The following table contains calculated volume per atom, formation energy and density of states near the Fermi level for 10 crystals that contain mercury. The calculations were done with optB88-vdW in SIESTA 5.4.2. The mean atomic mass follows from the formula alone and is not a result of the calculations.

```
crystal           structure  volume per atom (Å³)  formation energy (eV/atom)  mean atomic mass (u)  DOS within 0.2 eV of the Fermi level (states/eV per atom)
CaHgBiF              P4/nmm                22.730                     −1.7881                   117                                                      0.114
CsHgBr3    cubic perovskite                35.293                     −1.5046                   115                                                      0.170
RbHgBr3    cubic perovskite                34.818                     −1.4164                   105                                                      0.163
KHgBr3     cubic perovskite                34.564                     −1.3498                    96                                                      0.160
TlHgBr3    cubic perovskite                34.292                     −0.9457                   129                                                      0.151
La2Hg3Pt3              Amm2                22.303                     −0.8729                   183                                                      0.508
CaHgSn2              P4/mmm                25.971                     −0.5543                   120                                                      0.476
LuHgSn         half-Heusler                26.818                     −0.3098                   165                                                      0.625
HgPt3            Cu3Au type                16.971                     −0.1003                   196                                                      1.012
HgTe              NiAs type                29.350                     −0.0861                   164                                                      0.407
```

In this set, the formation energy is highest for HgTe and lowest for CaHgBiF. Looking at the formation energies and densities of states near the Fermi level together, a higher formation energy is mostly accompanied by a higher density of states near the Fermi level. The tendency does not hold for TlHgBr3 and CsHgBr3. The formation energy of TlHgBr3 is higher (−0.9457 eV/atom, against −1.5046 eV/atom for CsHgBr3). Its density of states near the Fermi level is lower (0.151 states/eV per atom, against 0.170 states/eV per atom). The formation energy falls steadily as one element is replaced by the next heavier member of its group (KHgBr3 −1.3498 eV/atom, RbHgBr3 −1.4164 eV/atom, CsHgBr3 −1.5046 eV/atom).